### Calculated density, effective electron mass, mean nearest-neighbour distance and minimum direct gap of crystals of space group I-4m2

Using SIESTA 5.4.2 with PBEsol, we computed density, effective electron mass, mean nearest-neighbour distance and minimum direct gap for 10 crystals of space group I-4m2. The values follow.

```
crystal    density (g/cm³)  electron mass (mₑ)  mean nearest-neighbour distance (Å)  minimum direct gap (eV)
KInF4                 3.80               0.714                                2.122                     3.77
KGaF4                 3.23               0.666                                1.961                     5.05
KAlF4                 2.62               0.582                                1.878                     6.44
Hf2SiGeO8             7.25               0.565                                1.769                     4.79
B3PN2                 3.30               0.405                                1.675                     1.50
Y2GaInN4              6.67               0.209                                2.191                     1.57
YScIn2N4              6.75               0.176                                2.271                     1.14
Zn3TeS2               4.79               0.137                                2.408                     1.26
ZnCd4Se5              5.67               0.067                                2.572                     0.71
Al2Ga3As5             4.58               0.062                                2.466                     0.96
```

Crystals whose effective electron mass is larger tend to have a larger minimum direct gap as well. One case against the tendency is KInF4 versus KAlF4: effective electron mass 0.714 mₑ against 0.582 mₑ, but minimum direct gap 3.77 eV against 6.44 eV, so the minimum direct gap of KInF4 is smaller. For the 3 entries that contain fluorine, the mean effective electron mass comes to 0.654 mₑ, compared with 0.232 mₑ for the rest.